The table lists the maximum gap near the Fermi level and substitution energy of 11 point defects in crystals that contain oxygen, all calculated with PBEsol in the unnamed plane-wave code.

```
crystal    crystal structure                      defect  max. gap near the Fermi level (eV)  substitution energy (eV)
GeNi2O4               spinel  Cr-doped, cell of 28 atoms                               0.456                     -1.95
MgHfIn2O6              P-3m1  Bi-doped, cell of 40 atoms                               0.704                      2.61
MgZn7O8                 Amm2  Ga-doped, cell of 32 atoms                               0.764                     -0.36
MgO2                    Pa-3  Te-doped, cell of 48 atoms                               0.854                      8.13
Zn2BiSbO6                R-3   F-doped, cell of 30 atoms                               1.382                      0.12
Y2O3                    C2/m  Si-doped, cell of 45 atoms                               1.801                     10.14
ScGaIn2O6                 R3  Hg-doped, cell of 40 atoms                               1.827                      4.52
Sr2TiO4               I4/mmm   W-doped, cell of 63 atoms                               2.064                      3.54
Sc2O3                   C2/m  Se-doped, cell of 45 atoms                               2.494                      5.50
BaAl2O4               P6_322   P-doped, cell of 42 atoms                               2.736                      6.86
ZrHfGe2O8                I-4  Si-doped, cell of 24 atoms                               4.094                     -3.03
```

The substitution energy spans from Si-doped ZrHfGe2O8, at -3.03 eV, to Si-doped Y2O3, at 10.14 eV. There is no clear pattern between maximum gap near the Fermi level and substitution energy across these crystals. These are neutral defects. The energies assume that atoms are exchanged with the pure elements.